Table of distance to the site's neighbours and substitution energy for point defects in crystals that contain selenium

The distance to the site's neighbours and substitution energy of 11 point defects in crystals that contain selenium are tabulated below. I obtained them from calculations with MACE-MPA-0, carried out in MACE 0.3.16.

| crystal | crystal structure | defect | mean distance to neighbours (Å) | substitution energy (eV) |
|---|---|---|---|---|
| Cu3AsSe4 | I-42m | Ge-doped, cell of 32 atoms | 2.4434 | -0.89 |
| CuBiSeO | P4/nmm | Cl-doped, cell of 32 atoms | 3.2253 | -0.71 |
| VTl3Se4 | I-43m | I-doped, cell of 32 atoms | 2.6300 | -0.06 |
| In2Ni3Se2 | R-3m | Fe-doped, cell of 28 atoms | 2.3280 | 0.55 |
| Ag2HgSiSe2S2 | C2 | As-doped, cell of 32 atoms | 2.3474 | 0.92 |
| Pb6Te2Se3S | P3m1 | Sb-doped, cell of 36 atoms | 2.9777 | 0.95 |
| Al3CuAs2Se2 | P-4m2 | Sb-doped, cell of 32 atoms | 2.6130 | 0.95 |
| Nb3ReSe8 | – | Bi-doped, sheet, cell of 36 atoms | 2.9035 | 2.61 |
| Mg2Cd4SeS5 | P3m1 | Au-doped, cell of 36 atoms | 2.5922 | 3.12 |
| MgSe | wurtzite | Bi-doped, cell of 72 atoms | 2.7683 | 3.36 |
| TaWSe4 | – | Sb-doped, sheet, cell of 36 atoms | 2.7653 | 3.61 |

Sb-doped TaWSe4 has the highest substitution energy in the table, at 3.61 eV, and Ge-doped Cu3AsSe4 the lowest substitution energy, at -0.89 eV. Knowing the substitution energy of a crystal in this set tells me little about its distance to the site's neighbours. Taking only the 3 crystals that contain copper, I get a mean substitution energy of -0.22 eV, compared with 1.88 eV for all other entries. Defect energies are given for neutral defects, with atoms exchanged with the pure elements.